## Computed minimum direct gap and electron affinity of films with (11-20) faces

We run VASP 6.6.1 with PBEsol on 9 films with (11-20) faces and report their calculated minimum direct gap and electron affinity in the table.

```
crystal            crystal structure                    film  minimum direct gap (eV)  electron affinity (eV)
Ca2NCl(11-20)                   R-3m                  10.9 Å                      1.4                    1.62
Sc2AlGaN4(11-20)                P3m1                   6.6 Å                      2.2                    2.33
Ge2SnS3(11-20)                  P3m1                   3.8 Å                      1.4                    3.79
AlIn2Sb2As(11-20)               P3m1                   8.8 Å                      1.1                    3.99
Li2Ga2TeS3(11-20)                  –  8 Å, Te at the surface                      1.7                    4.11
Na6BiSb(11-20)                 P-6m2                   5.4 Å                      0.4                    2.57
AlGaAsN(11-20)                   R3m                   7.1 Å                      0.4                    4.57
Zn4TeS3(11-20)                  P3m1                   5.9 Å                      2.2                    3.53
ZnCd3Se4(11-20)                 P3m1                   8.4 Å                      1.7                    4.20
```

At 4.57 eV, the electron affinity of AlGaAsN(11-20) exceeds that of every other crystal here, and at 1.62 eV, the electron affinity of Ca2NCl(11-20) falls below all the rest. In this table, the electron affinity and the minimum direct gap show no clear relation. The mean electron affinity reaches 2.84 eV among the 3 crystals that contain nitrogen and 3.70 eV among the rest.